### Comparing band gap, mean nearest-neighbour distance and interlayer binding energy across sheets that contain tellurium

Below are 9 sheets that contain tellurium. Their band gap, mean nearest-neighbour distance and interlayer binding energy come from calculations with LDA in GPAW 26.7.0.

\begin{tabular}{lrrrr}
\hline
crystal & form & band gap (eV) & mean nearest-neighbour distance (Å) & binding energy of the two layers (J/m²) \\
\hline
BiAsTeSe2 & turned 180°, Te over Se & 0.4 & 2.798 & 0.1190 \\
Sb2TeSe2 & turned 180°, Se over Se & 0.3 & 2.873 & 0.2636 \\
MoTe2 & parallel, Te over Te & 1.1 & 2.681 & 0.0787 \\
HfTeS & parallel, Te over S & 0.0 & 2.615 & 0.0998 \\
WTeS & turned 180°, S over a hollow & 0.3 & 2.495 & 0.1652 \\
B2TeC & parallel, B over Te & 0.0 & 1.779 & 0.3510 \\
WTeSe & turned 180°, Se over Te & 0.9 & 2.573 & 0.0926 \\
CoTe2 & parallel, Te over Te & 0.0 & 2.479 & 0.4251 \\
Bi2Te2Se & turned 180°, Te over Te & 0.6 & 3.012 & 0.1069 \\
\hline
\end{tabular}

In most cases, a higher interlayer binding energy goes with a smaller band gap. There may be exceptions. Sb2TeSe2 and HfTeS go against this trend. The interlayer binding energy of Sb2TeSe2 is higher (0.2636 J/m² against 0.0998 J/m²). But its band gap is larger (0.3 eV against 0.0 eV).